**Calculated lattice parameter a, density of states near the Fermi level, density and Fermi velocity of crystals with the wurtzite structure**

Calculated lattice parameter a, density of states near the Fermi level, density and Fermi velocity for 8 crystals with the wurtzite structure are given in the table. The calculations used PBEsol as implemented in GPAW.

```
crystal  a (Å)  DOS within 0.2 eV of the Fermi level (states/eV per atom)  density (g/cm³)  mean Fermi velocity (×10⁵ m/s)
TeSe      4.57                                                      0.382             4.04                           3.325
VSe       3.91                                                      0.669             4.69                           2.752
LuS       3.90                                                      1.477             6.87                           2.036
RhGe      3.84                                                      0.488             7.23                           6.482
CoAs      2.93                                                      0.907             7.76                           2.134
AuS       3.84                                                      0.697             8.78                           4.652
HfN       3.47                                                      0.661            11.00                           4.302
WC        3.09                                                      0.236            13.17                           3.688
```

The lattice parameter a ranges from 2.93 Å for CoAs to 4.57 Å for TeSe. The lattice parameter a and the density broadly move in opposite directions. Crystals with a larger lattice parameter a mostly have a lower density. An exception is HfN: its lattice parameter a (3.47 Å) is larger than that of CoAs (2.93 Å), yet its density (11.00 g/cm³) is higher than that of CoAs (7.76 g/cm³).